Scandium-doped crystals: substitution energy, distance to the site's neighbours, change in volume per atom and density of states near the Fermi level

For 11 scandium-doped crystals, I ran PBEsol calculations in VASP and collected the substitution energy, distance to the site's neighbours, change in volume per atom and density of states near the Fermi level in the table below.

```
crystal,crystal structure,defect,substitution energy (eV),mean distance to neighbours (Å),change in volume (%),DOS within 0.4 eV of the Fermi level (states/eV per atom)
Zr3CN2,P-3m1,"Sc-doped, cell of 24 atoms",-0.427,2.266,-0.4,0.26
Zr2CS,P6_3/mmc,"Sc-doped, cell of 32 atoms",0.020,2.317,-0.1,0.21
Zr3VC4,Pm-3m,"Sc-doped, cell of 32 atoms",-1.942,2.401,2.4,0.22
YC2,I4/mmm,"Sc-doped, cell of 24 atoms",0.449,2.526,-2.1,0.26
TiSi,Cmmm,"Sc-doped, cell of 32 atoms",0.284,2.783,1.1,0.60
TiAl6Mo,P4/mmm,"Sc-doped, −1.2% biaxial strain in the (001) plane, cell of 32 atoms",0.356,2.796,0.8,0.34
Ti3WSi4,Pmm2,"Sc-doped, cell of 32 atoms",0.500,2.813,1.2,0.58
ZrV2,cubic Laves,"Sc-doped, cell of 24 atoms",0.722,3.050,0.1,1.80
ZrHfMo4,F-43m,"Sc-doped, cell of 24 atoms",0.429,3.145,-0.1,0.62
YPt5,P6/mmm,"Sc-doped, cell of 36 atoms",1.142,3.282,-0.4,0.66
CaHgGeSb2,P-6m2,"Sc-doped, cell of 30 atoms",0.031,3.420,-2.0,0.46
```

Of all entries, Sc-doped YPt5 has the highest substitution energy (1.142 eV), while the substitution energy of Sc-doped Zr3VC4 is lowest (-1.942 eV). There is a tendency for the substitution energy to be higher where the density of states near the Fermi level is higher. Compare Sc-doped TiSi with Sc-doped YC2: at 0.60 states/eV per atom against 0.26 states/eV per atom, the density of states near the Fermi level of Sc-doped TiSi is higher, while its substitution energy of 0.284 eV is lower than the 0.449 eV of Sc-doped YC2. Sc-doped ZrHfMo4 and Sc-doped Ti3WSi4 are another exception: Sc-doped ZrHfMo4 has the higher density of states near the Fermi level (0.62 states/eV per atom against 0.58 states/eV per atom), yet its substitution energy is lower, at 0.429 eV compared with 0.500 eV for Sc-doped Ti3WSi4. Averaged over the 4 entries that contain carbon, the substitution energy is -0.475 eV. The remaining crystals average 0.495 eV. The defects are neutral, and their energies are for atoms exchanged with the pure elements.